The table below lists the band gap and effective electron mass of 10 crystals that contain scandium, calculated with r2SCAN in VASP.

\begin{tabular}{lrrr}
\hline
crystal & structure & band gap (eV) & electron mass (mₑ) \\
\hline
La2ScInO6 & R3 & 4.8 & 0.9 \\
La5ScO9 & Cm & 4.2 & 2.1 \\
ScTaO4 & C2/m & 4.1 & 0.9 \\
Sc2Al3InN6 & Amm2 & 2.0 & 0.5 \\
Sc5InN6 & P-6m2 & 1.5 & 0.6 \\
ScCuS2 & R-3m & 1.5 & 0.7 \\
Sc3Al2BN6 & Amm2 & 1.2 & 0.8 \\
YScIn2N4 & P4mm & 1.0 & 0.3 \\
Sc6AlInN8 & C2/m & 1.0 & 0.3 \\
Y2Sc5InN8 & Pm & 0.8 & 0.3 \\
\hline
\end{tabular}

As a tendency, a crystal with a larger band gap also has a larger effective electron mass. Sc2Al3InN6 and Sc3Al2BN6 go against this tendency. The band gap is 2.0 eV for Sc2Al3InN6 and 1.2 eV for Sc3Al2BN6, so it is larger for Sc2Al3InN6, but the effective electron mass of Sc2Al3InN6 is smaller: 0.5 mₑ compared with 0.8 mₑ. On average, the band gap is 4.4 eV for the 3 crystals that contain oxygen. For the remaining crystals it is 1.3 eV.